Density, maximum zone-centre phonon frequency without LO shift and Young's modulus for crystals of space group Pmmm

The density, maximum zone-centre phonon frequency without LO shift and Young's modulus below were calculated for 11 crystals of space group Pmmm with PBE, using the unnamed code. The mean atomic mass is not a calculated result. It follows from the formula.

| crystal | mean atomic mass (u) | density (g/cm³) | max. phonon at Γ, no LO shift (cm⁻¹) | Young's modulus (GPa) |
|---|---|---|---|---|
| Sn3Pb3Te5S | 137.3 | 6.930 | 143 | 61.1 |
| Mn2AlGa | 51.6 | 6.443 | 318 | 191.9 |
| Ti4Al3Ga | 42.8 | 4.410 | 327 | 174.2 |
| HfVSi2 | 71.4 | 7.728 | 382 | 150.1 |
| ZrVSi2 | 49.6 | 5.284 | 400 | 137.5 |
| NbVSi2 | 50.0 | 5.719 | 421 | 199.0 |
| TiVSi2 | 38.7 | 4.664 | 427 | 151.8 |
| TiIr2RuO8 | 55.1 | 8.472 | 738 | 262.8 |
| TaGaB4 | 49.0 | 8.707 | 817 | 301.6 |
| SiGe2SnO8 | 35.0 | 5.765 | 854 | 291.6 |
| TaInB4 | 56.5 | 9.113 | 916 | 220.2 |

The Young's modulus is highest for TaGaB4, at 301.6 GPa, and lowest for Sn3Pb3Te5S, at 61.1 GPa. By and large, the crystals with the higher Young's modulus are also those with the higher maximum zone-centre phonon frequency without LO shift. Mn2AlGa and ZrVSi2 break the pattern. The Young's modulus of Mn2AlGa is higher (191.9 GPa against 137.5 GPa), but its maximum zone-centre phonon frequency without LO shift is lower (318 cm⁻¹ against 400 cm⁻¹). Another exception: TaGaB4 has a higher Young's modulus than TaInB4 (301.6 GPa against 220.2 GPa) and still a lower maximum zone-centre phonon frequency without LO shift (817 cm⁻¹ against 916 cm⁻¹). In the series TiVSi2 151.8 GPa, ZrVSi2 137.5 GPa, HfVSi2 150.1 GPa, one element moves down its group, but the Young's modulus neither rises nor falls all the way.